# Calculated shear modulus, Grüneisen parameter and density of states near the Fermi level for crystals that contain scandium

What follows is a table of 7 crystals that contain scandium with their shear modulus, Grüneisen parameter and density of states near the Fermi level. None of the values is measured. All were calculated at the PBEsol level using VASP.

| crystal | structure | shear modulus (GPa) | Grüneisen parameter at 300 K | DOS within 0.2 eV of the Fermi level (states/eV per atom) |
|---|---|---|---|---|
| ScCo2Si2 | I4/mmm | 96.6 | 1.5 | 0.509 |
| Sc3AlC | Pm-3m | 87.8 | 1.2 | 0.234 |
| Sc3GaO | Pm-3m | 74.7 | 1.6 | 0.579 |
| ScCu2Si2 | I4/mmm | 72.6 | 1.7 | 0.228 |
| Sc3AlO | Pm-3m | 71.1 | 1.5 | 0.636 |
| ScInCu2 | Heusler | 51.5 | 1.9 | 0.359 |
| ScGaAg2 | Heusler | 21.3 | 2.5 | 0.364 |

Knowing the density of states near the Fermi level of a crystal in this table tells us little about its Grüneisen parameter.